Results for point defects in crystals that contain magnesium: distance to the site's neighbours and change in volume per atom

For 14 point defects in crystals that contain magnesium, the distance to the site's neighbours and change in volume per atom were calculated in MACE at the MACE-MPA-0+D3(BJ) level and are listed in the table.

\begin{tabular}{lrrrr}
\hline
crystal & crystal structure & defect & mean distance to neighbours (Å) & change in volume (\%) \\
\hline
MgZnCd2Te4 & I-4 & Al-doped, cell of 32 atoms & 2.6697 & -1.75 \\
MgCd3Se2S2 & P3m1 & Au-doped, cell of 32 atoms & 2.5872 & 0.09 \\
MgZn2Cd3S6 & P3m1 & In-doped, cell of 36 atoms & 2.5371 & 1.18 \\
SrMg2N2 & P-3m1 & S-doped, cell of 30 atoms & 2.4920 & 3.35 \\
MgS & P6\_3mc & P-doped, cell of 48 atoms & 2.4575 & 0.66 \\
MgZnSe2 & R3m & 25\% P & 2.4526 & -1.93 \\
Mg2Zn3HgS6 & P3m1 & Li-doped, cell of 36 atoms & 2.3933 & 0.55 \\
Mg4GeSnO8 & P3m1 & Zn-doped, cell of 28 atoms & 2.2344 & 0.31 \\
MgMoO4 & P2/c & In-doped, cell of 24 atoms & 2.1647 & 2.94 \\
Mg7ZnO8 & P2/m & 7.14\% Li & 2.1579 & 0.12 \\
MgZnO2 & Cm & 11.1\% Cu & 2.0101 & 0.07 \\
MgAl2SiO6 & P-3m1 & Ga-doped, cell of 40 atoms & 1.9957 & -0.82 \\
MgZn4O5 & R3m & Al-doped, cell of 30 atoms & 1.8005 & -0.82 \\
MgSO4 & Pnma & 6.25\% N & 1.5093 & 2.33 \\
\hline
\end{tabular}

Knowing the change in volume per atom of a crystal in this table says little about its distance to the site's neighbours.